In the following table, 10 films that contain lanthanum are compared by their ionisation energy, mean nearest-neighbour distance, minimum direct gap and surface energy, each value calculated with r2SCAN in VASP.

| crystal | crystal structure | film | ionisation energy (eV) | mean nearest-neighbour distance (Å) | minimum direct gap (eV) | surface energy (J/m²) |
|---|---|---|---|---|---|---|
| La2BiN(100) | P4/nmm | 9.5 Å | 3.04 | 2.5299 | 0.736 | 0.83 |
| LaZnSbO(100) | P4/nmm | 6.3 Å | 2.94 | 2.4592 | 0.504 | 0.79 |
| La2SO2(11-20) | P-3m1 | 6.0 Å | 4.13 | 2.4356 | 2.769 | 1.03 |
| LaCuSeO(100) | P4/nmm | 4.0 Å | 4.04 | 2.3409 | 1.412 | 0.73 |
| LaLuO3(010) | P2_1/m | 5.6 Å | 3.89 | 2.1849 | 2.990 | 1.35 |
| LaSO(110) | Cmce | 5.4 Å | 4.17 | 2.1517 | 2.536 | 0.96 |
| CaLaAlO4(100) | I4mm | 3.7 Å | 4.77 | 2.0292 | 3.765 | 1.23 |
| La2ZnNiO6(11-20) | R-3 | 5.5 Å | 6.31 | 1.9588 | 0.580 | 1.23 |
| LaScAl2O6(100) | Imm2 | 8.0 Å | 6.47 | 1.9441 | 3.660 | 1.76 |
| LaCO(010) | C2/m | 7.9 Å | 4.75 | 1.9414 | 3.373 | 0.89 |

A tendency can be seen for the mean nearest-neighbour distance to be smaller in crystals whose ionisation energy is higher. La2SO2(11-20) and LaLuO3(010) run against this tendency: the ionisation energy of La2SO2(11-20) is higher (4.13 eV against 3.89 eV), yet its mean nearest-neighbour distance is larger (2.4356 Å against 2.1849 Å). In the comparison of La2ZnNiO6(11-20) with LaCO(010), the tendency is broken once more. Here La2ZnNiO6(11-20) has the higher ionisation energy of the two, at 6.31 eV against 4.75 eV, whereas its mean nearest-neighbour distance of 1.9588 Å is larger than the 1.9414 Å of LaCO(010). LaScAl2O6(100) has the highest ionisation energy in the table, 6.47 eV, and LaZnSbO(100) the lowest ionisation energy, 2.94 eV.